We have now calculated the density, formation energy and volume per atom for 10 crystals of space group I4/mcm, using MACE-MPA-0 in MACE, and the results are collected in the table.

```
crystal  density (g/cm³)  formation energy (eV/atom)  volume per atom (Å³)
CdPbTe2            7.662                       −0.30                31.143
Ta5Si3            13.020                       −0.62                15.767
LuYO3              7.427                       −3.43                13.946
Ba5Si3             4.324                       −0.33                37.009
CrSb2              7.806                        0.16                20.953
CaOsSe3            7.000                       −0.57                22.168
CaOsS3             5.712                       −0.71                18.983
SrSbNO2            6.202                       −1.44                13.675
CaOsO3             7.705                       −1.84                11.995
CaTiS3             2.983                       −1.47                20.500
```

As a rough rule here, the larger the volume per atom, the higher the formation energy. Ba5Si3 and CrSb2 go against this. The volume per atom of Ba5Si3 is larger (37.009 Å³ versus 20.953 Å³), but its formation energy, −0.33 eV/atom, is lower than the 0.16 eV/atom of CrSb2. The 3 crystals that contain oxygen have a mean volume per atom of 13.205 Å³, compared with 23.789 Å³ for the rest.